# Computed work function and mean nearest-neighbour distance for films that contain palladium

For this sheet I ran PBE calculations in Quantum ESPRESSO on 11 films that contain palladium. The table gives the resulting work function and mean nearest-neighbour distance.

\begin{tabular}{lrrrr}
\hline
crystal & crystal structure & film & work function (eV) & mean nearest-neighbour distance (Å) \\
\hline
Co3Pd2Si5(110) & – & 10 Å, Pd at the surface & 4.9 & 2.41 \\
PdPt(110) & I4\_1/amd & 9.8 Å & 5.1 & 2.70 \\
InCuAgPd(11-20) & P3m1 & 6.1 Å & 4.2 & 2.60 \\
PdPtSn8(100) & C222 & 13.1 Å & 4.2 & 2.75 \\
Co2Pd(11-20) & CdI2 type & 5.3 Å & 4.4 & 2.42 \\
AuPdSn2(11-20) & P-3m1 & 4.2 Å & 4.3 & 2.73 \\
NbPd3(100) & I4/mmm & 7.9 Å & 4.7 & 2.68 \\
LaPd2Si2(100) & I4/mmm & 8.6 Å & 3.9 & 2.58 \\
PdTe2(10-10) & CdI2 type & 10.6 Å & 4.8 & 2.68 \\
Au2Pd(001) & I4/mmm & 6.0 Å & 5.2 & 2.83 \\
PdSn4(001) & Ccce & 9.8 Å & 4.3 & 2.73 \\
\hline
\end{tabular}

In this table Au2Pd(001) has the largest work function, 5.2 eV, and LaPd2Si2(100) the smallest, 3.9 eV. In this table I find no clear relation between the work function and the mean nearest-neighbour distance. Split into two groups, the table gives a mean work function of 4.3 eV for the 3 crystals that contain tin and 4.7 eV for all others.